**Computed degrees of spin polarisation near the Fermi level, crystals of three elements**

For 20 crystals of three elements, the table shows degrees of spin polarisation near the Fermi level. These are results of optB88-vdW calculations run in SIESTA. Crystal structures were relaxed with PBEsol before these calculations. Mean atomic mass is not a calculated result. It follows from the formula.

| crystal | structure | mean atomic mass (u) | degree of spin polarisation (%) |
|---|---|---|---|
| Zr3V3C4 | P3m1 | 47.5 | 19.1 |
| Mn4Fe5Pt | P4/mmm | 69.4 | 23.0 |
| Ti3CrN4 | C2/m | 31.5 | 28.4 |
| FeNiPt2 | Pmmm | 126.2 | 31.7 |
| TiRuO4 | Cmmm | 35.5 | 36.4 |
| TiCrB3 | Cmcm | 26.5 | 41.3 |
| Fe2NiPt | Pmmm | 91.4 | 44.6 |
| Fe3ReN | Pm-3m | 73.6 | 47.6 |
| CoPdGe | P4/nmm | 79.3 | 52.2 |
| CoPd2Pt | P2/m | 116.7 | 57.9 |
| Fe6NiPt | P4/mmm | 73.6 | 60.3 |
| CoNiPt | Imm2 | 104.2 | 60.9 |
| Fe6NiPd | P4/mmm | 62.5 | 61.9 |
| CoNiCu | P3m1 | 60.4 | 67.0 |
| FeCoPd2 | P2/m | 81.9 | 71.7 |
| Co2NiAg | Pmm2 | 71.1 | 71.8 |
| CoNiPd2 | P2/m | 82.6 | 78.2 |
| BaVS3 | P6_3/mmc | 56.9 | 81.3 |
| TiVO4 | Cmmm | 27.1 | 99.0 |
| Mg4VN4 | P-43m | 22.7 | 100.0 |

At the top of the range in degree of spin polarisation near the Fermi level stands Mg4VN4, with 100.0 %. At the bottom stands Zr3V3C4, with 19.1 %. The degree of spin polarisation near the Fermi level and the mean atomic mass appear unrelated across this table.